### Calculated outward shift of the neighbours and defect formation energy of point defects in crystals that contain scandium

We calculated the outward shift of the neighbours and defect formation energy of 11 point defects in crystals that contain scandium with PET-OMat-S, using UPET, and the results are listed below.

```
crystal      crystal structure                                                    defect  mean outward shift of neighbours (Å)  defect formation energy (eV)
ScAl2InO6                   R3                       Al-on-In antisite, cell of 40 atoms                                 -0.16                         -3.13
ScAl3Ga2N6                C2/m                       Sc-on-Ga antisite, cell of 36 atoms                                  0.05                         -3.56
ScInO3                     R32                       In-on-Sc antisite, cell of 40 atoms                                  0.05                          4.86
Sc2AlIn2N5                 R3m                In vacancy (site 2 of 2), cell of 39 atoms                                  0.10                          3.71
ScSb3Te4Se2                  –  Te-on-Se antisite (3-fold site), sheet, cell of 20 atoms                                  0.11                          0.52
ScGaN2                    R-3m                        N-on-Ga antisite, cell of 28 atoms                                  0.11                          4.68
Sc6InN7                   Immm                Sc vacancy (site 1 of 3), cell of 27 atoms                                  0.15                          9.16
Sc4InN5                   C2/m                Sc vacancy (site 2 of 2), cell of 29 atoms                                  0.15                          8.92
KMgScN2                  P-4m2                              Mg vacancy, cell of 39 atoms                                  0.16                          4.15
YSc3O6                      R3                Sc vacancy (site 1 of 3), cell of 39 atoms                                  0.29                         13.00
ScAlTeC                    R3m                              Sc vacancy, cell of 27 atoms                                  0.58                          5.88
```

The largest outward shift of the neighbours in the table belongs to the Sc vacancy in ScAlTeC (0.58 Å). The smallest outward shift of the neighbours belongs to the Al-on-In antisite in ScAl2InO6 (-0.16 Å). On the whole, a higher defect formation energy goes with a larger outward shift of the neighbours in this table. Expect some exceptions. An example that breaks the pattern: the In-on-Sc antisite in ScInO3 (defect formation energy 4.86 eV, outward shift of the neighbours 0.05 Å) and the Te-on-Se antisite in ScSb3Te4Se2 (defect formation energy 0.52 eV, outward shift of the neighbours 0.11 Å). Although the defect formation energy of the In-on-Sc antisite in ScInO3 is higher, its outward shift of the neighbours is smaller. For the defect energies, atoms are exchanged with the pure elements, and the defects are neutral.